### Crystals of space group P4/mmm and their calculated density and volume per atom

For 10 crystals of space group P4/mmm the table gives density and volume per atom. The numbers were calculated with PBE, run in the unnamed plane-wave code. The formula alone gives the mean atomic mass. It does not depend on the calculations.

| crystal | density (g/cm³) | volume per atom (Å³) | mean atomic mass (u) |
|---|---|---|---|
| Ca | 1.6 | 42.66 | 40.08 |
| BaAuSn | 7.2 | 34.67 | 151.00 |
| Sn2Se | 5.4 | 32.26 | 105.46 |
| La6N | 6.3 | 32.10 | 121.07 |
| Sc2SiF2 | 2.2 | 23.93 | 31.20 |
| GaInO | 4.7 | 23.45 | 66.85 |
| BeCd2S3 | 4.0 | 22.58 | 55.00 |
| WTe | 13.9 | 18.56 | 155.72 |
| SnH | 5.4 | 18.49 | 59.86 |
| WGe | 11.8 | 18.00 | 128.24 |

WTe has the highest density in the table, 13.9 g/cm³, while Ca has the lowest, 1.6 g/cm³. As the mean atomic mass goes up, the density mostly goes up with it. The trend fails for Ca and Sc2SiF2. Ca leads in mean atomic mass, 40.08 u to 31.20 u, and yet its density of 1.6 g/cm³ is lower than the 2.2 g/cm³ of Sc2SiF2. Compared with Sc2SiF2, Ca has heavier atoms but a lower density. Each atom in Ca takes up 42.66 Å³, against 23.93 Å³ in Sc2SiF2. With density equal to mean atomic mass over volume per atom, the larger volume explains the result.